## Crystals that contain gallium: mean nearest-neighbour distance and Young's modulus

Below are 10 crystals that contain gallium. For each, the table gives mean nearest-neighbour distance and Young's modulus as calculated with PBEsol in GPAW. These calculations do not show whether all of these crystals can be made. Some exist only on paper.

| crystal | mean nearest-neighbour distance (Å) | Young's modulus (GPa) |
|---|---|---|
| GaCuHg2Se4 (I-4) | 2.4636 | 54.6 |
| AlGaSbAs (P3m1) | 2.5159 | 86.3 |
| GaIn4Sb5 (Imm2) | 2.7473 | 57.8 |
| GaAs (wurtzite) | 2.4607 | 103.1 |
| GaF3 (R-3c) | 1.9222 | 98.7 |
| ZnGaInTe4 (I-4) | 2.6649 | 47.6 |
| NaLiGa2Te4 (I-4) | 2.6917 | 21.1 |
| Ga6SbAs5 (P31m) | 2.4765 | 97.2 |
| KAl2Ga (F-43m) | 3.0240 | 19.1 |
| GaIn3Sb4 (Pmm2) | 2.7331 | 57.2 |

For mean nearest-neighbour distance, the top value is 3.0240 Å, for KAl2Ga. The bottom value is 1.9222 Å, for GaF3. The Young's modulus mostly runs against the mean nearest-neighbour distance. A larger mean nearest-neighbour distance tends to mean a lower Young's modulus. An example that breaks the trend is GaIn4Sb5, whose mean nearest-neighbour distance of 2.7473 Å is larger than the 2.6649 Å of ZnGaInTe4, but whose Young's modulus of 57.8 GPa is higher than the 47.6 GPa of ZnGaInTe4.